### Calculated lattice parameter c and volume per atom for crystals of space group P6_3/mcm that contain silicon

We calculated the lattice parameter c and volume per atom of 14 crystals of space group P6_3/mcm that contain silicon with r2SCAN, using VASP 6.6.1. The results are listed below.

| crystal | c (Å) | volume per atom (Å³) |
|---|---|---|
| Mn5Si3 | 4.5231 | 10.93 |
| Ti3V2Si3 | 4.9248 | 14.26 |
| Mo5Si3 | 5.0433 | 14.43 |
| Ti3W2Si3 | 5.1144 | 15.12 |
| Ti5Si3 | 5.1158 | 15.36 |
| Ti2Nb3Si3 | 5.1091 | 15.60 |
| Nb5Si3 | 5.2457 | 16.19 |
| Hf3Ti2Si3 | 5.2590 | 16.91 |
| Zr3Mo2Si3 | 5.2568 | 17.00 |
| Zr3Ti2Si3 | 5.3252 | 17.51 |
| Zr3Ta2Si3 | 5.3795 | 17.82 |
| Hf5Si3 | 5.4787 | 18.28 |
| Zr5SiSn3 | 5.8779 | 21.29 |
| Y5Si3 | 6.3982 | 24.75 |

Of all entries, Y5Si3 has the largest lattice parameter c (6.3982 Å) and Mn5Si3 the smallest lattice parameter c (4.5231 Å). Compared pair by pair, the crystal whose lattice parameter c is larger usually has the larger volume per atom too. Ti3W2Si3 and Ti2Nb3Si3 run counter to this tendency. The lattice parameter c of Ti3W2Si3 (5.1144 Å) exceeds that of Ti2Nb3Si3 (5.1091 Å), whereas the volume per atom of Ti3W2Si3 (15.12 Å³) is smaller than that of Ti2Nb3Si3 (15.60 Å³).